### Maximum atomic spin moment and maximum gap near the Fermi level calculated for point defects in crystals that contain tin

Using VASP, the maximum atomic spin moment and maximum gap near the Fermi level were calculated at the r2SCAN level for 15 point defects in crystals that contain tin, and the values are summarised in the following table. Structural relaxation had been performed separately, using PBE, before the properties were calculated.

```
crystal     crystal structure                                            defect  max. spin moment of an atom (μB)  max. gap near the Fermi level (eV)
SnSe2                       –                                   14.3% Bi, sheet                               0.1                                 0.9
HfGe2SnO8                 I-4                        Al-doped, cell of 48 atoms                               0.1                                 2.7
SnSeS                       –                                   14.3% As, sheet                               0.2                                 0.8
Mg2GeSnO6                  R3        Mg vacancy (site 1 of 2), cell of 39 atoms                               0.3                                 3.3
Rb2CaSnCl6                 R3        Rb vacancy (site 1 of 2), cell of 29 atoms                               0.3                                 3.2
Sr3Ti2SnO9             P4/mmm                         P-doped, cell of 30 atoms                               0.3                                 1.5
MgCdSn2O6                  R3                      Cd vacancy, cell of 39 atoms                               0.3                                 2.1
HfZn2SnO6                  R3                                            25% Ag                               0.4                                 2.1
Si4GeSnN8                  Pm  N-on-Si antisite (site 4 of 4), cell of 28 atoms                               0.4                                 0.9
SnSiO4               I4_1/amd                      Sn vacancy, cell of 35 atoms                               0.5                                 1.1
Hf2SiSnO8               I-4m2        Hf vacancy (4-fold site), cell of 23 atoms                               0.5                                 2.7
SiSn3O8                  C2/m        Sn vacancy (site 2 of 2), cell of 35 atoms                               0.6                                 1.7
SnO2                 P4_2/mnm                      Sn vacancy, cell of 23 atoms                               0.6                                 1.0
GeSn3O8                  Cmmm        Sn vacancy (site 1 of 2), cell of 23 atoms                               0.6                                 0.6
BaSnO3       cubic perovskite                         V-doped, cell of 40 atoms                               1.0                                 1.8
```

The largest maximum gap near the Fermi level in the table is that of the Mg vacancy in Mg2GeSnO6 (3.3 eV), and the smallest is that of the Sn vacancy in GeSn3O8 (0.6 eV). The maximum gap near the Fermi level gives no useful indication of the maximum atomic spin moment for the crystals listed here. Separating the table into the 3 crystals that contain hafnium and the others gives mean maximum gaps near the Fermi level of 2.5 eV and 1.6 eV respectively.